With vdW-DF-cx in VASP 6.6.1, the minimum direct gap, ionisation energy and electron affinity were calculated for 9 films with (100) faces. The table collects the results. The geometries come from an earlier relaxation with PBEsol.

| crystal | crystal structure | film | minimum direct gap (eV) | ionisation energy (eV) | electron affinity (eV) |
|---|---|---|---|---|---|
| SiO2(100) | rutile | 8.4 Å | 4.779 | 8.80 | 4.03 |
| SnSiO4(100) | P-42_1m | 8.9 Å | 2.015 | 7.79 | 5.78 |
| HfTiO4(100) | Pmn2_1 | 5.8 Å | 4.121 | 7.68 | 3.57 |
| KLaTi2O6(100) | I-42m | 10.9 Å | 2.430 | 6.26 | 3.84 |
| ZrO2(100) | P4_2/nmc | 7.2 Å | 3.497 | 5.98 | 2.53 |
| CsCNO(100) | Pnma | 11.7 Å | 4.021 | 5.87 | 1.85 |
| SiSn(100) | Imm2 | 8.4 Å, H-capped | 1.087 | 4.63 | 3.55 |
| SnPb2TeSe2(100) | Imm2 | 8.7 Å | 0.540 | 4.54 | 4.00 |
| YSc2In3N6(100) | – | 10 Å, Y at the surface | 0.289 | 3.58 | 3.32 |

The highest ionisation energy in the table belongs to SiO2(100), at 8.80 eV, and the lowest to YSc2In3N6(100), at 3.58 eV. As a tendency, minimum direct gap and ionisation energy rise together. Entries with a larger minimum direct gap generally show a higher ionisation energy. For CsCNO(100) and SnSiO4(100) the tendency is reversed: minimum direct gap 4.021 eV against 2.015 eV, ionisation energy 5.87 eV against 7.79 eV, so CsCNO(100) has the larger minimum direct gap but the lower ionisation energy. A mean ionisation energy of 7.06 eV is found for the 6 crystals that contain oxygen, and one of 4.25 eV for all others.